# Debye temperature, Young's modulus, elastic constant C12 and elastic constant C11, calculated for crystals of three elements

For 17 crystals of three elements, Debye temperature, Young's modulus, elastic constant C12 and elastic constant C11 were calculated with PET-MAD-S 1.6 in UPET, and the table gives the results.

```
crystal	structure	elastic Debye temperature (K)	Young's modulus (GPa)	C12 (GPa)	C11 (GPa)
ScBN2	P4/mmm	948.13	336.4	43.0	463
GaBN2	P3m1	808.61	335.1	175.7	404
Cu2PtO4	I4_1/a	353.05	124.2	99.9	247
CuScO2	R-3m	479.89	138.2	67.2	215
Ag3Pd3Sn2	R3m	183.72	59.1	94.8	170
GaAlP2	P-4m2	467.33	120.3	26.8	153
InBP2	R3m	427.98	125.1	44.5	133
BeHgS2	P-4m2	293.93	86.2	34.3	123
La4Bi3Sb	Pm-3m	180.77	61.0	10.4	100
Ca3PCl3	Pm-3m	393.87	71.4	13.1	98
RbYS2	R-3m	303.38	68.5	23.5	92
Mg6Te5Se	P-3m1	294.58	79.6	26.2	89
HgPbTe2	P4/mmm	153.01	47.9	38.9	68
ScInTe2	R-3m	220.36	60.1	15.8	67
HgAl2Se4	I-4	228.14	54.6	24.0	56
NaAgCl2	P4/mmm	221.15	35.3	36.6	54
Rb2PtCl6	Fm-3m	155.44	19.6	9.9	21
```

A higher Young's modulus tends to go with a higher Debye temperature, though not without exceptions. La4Bi3Sb and HgAl2Se4 go against this tendency. The Young's modulus of La4Bi3Sb is 61.0 GPa and that of HgAl2Se4 is 54.6 GPa, but the Debye temperature of La4Bi3Sb, 180.77 K, is lower than that of HgAl2Se4, 228.14 K.

Ag3Pd3Sn2 and NaAgCl2 are also an exception: Ag3Pd3Sn2 has the higher Young's modulus (59.1 GPa against 35.3 GPa), yet its Debye temperature is lower (183.72 K against 221.15 K). ScBN2 has the highest Young's modulus in the table, 336.4 GPa. The lowest belongs to Rb2PtCl6, with 19.6 GPa.